The following table gives calculated values of volume per atom and maximum atomic spin moment for 12 crystals of space group C2/c. The calculations were carried out in VASP at the PBE level.

| crystal | volume per atom (Å³) | max. spin moment of an atom (μB) |
|---|---|---|
| NiH2SO5 | 9.8 | 1.64 |
| NaTiSi2O6 | 11.2 | 0.84 |
| ZnNiSi2O6 | 11.2 | 1.62 |
| CaNiSi2O6 | 11.3 | 1.62 |
| Ni3Pt | 12.2 | 0.70 |
| V2MoP12 | 15.6 | 0.93 |
| CoAsP3 | 16.0 | 0.00 |
| Mg2Ga7Fe2Au | 17.6 | 0.00 |
| VMn2As12 | 18.1 | 0.95 |
| Ca2Mn2Ga | 22.8 | 3.54 |
| Sr2InNi2 | 24.0 | 0.00 |
| Sr3Mn2As2P2 | 25.3 | 2.76 |

Comparing the volume per atom with the maximum atomic spin moment, we find no consistent pattern in these data. If only the 3 crystals that contain manganese are considered, the average maximum atomic spin moment is 2.42 μB, whereas the other crystals give an average of 0.82 μB.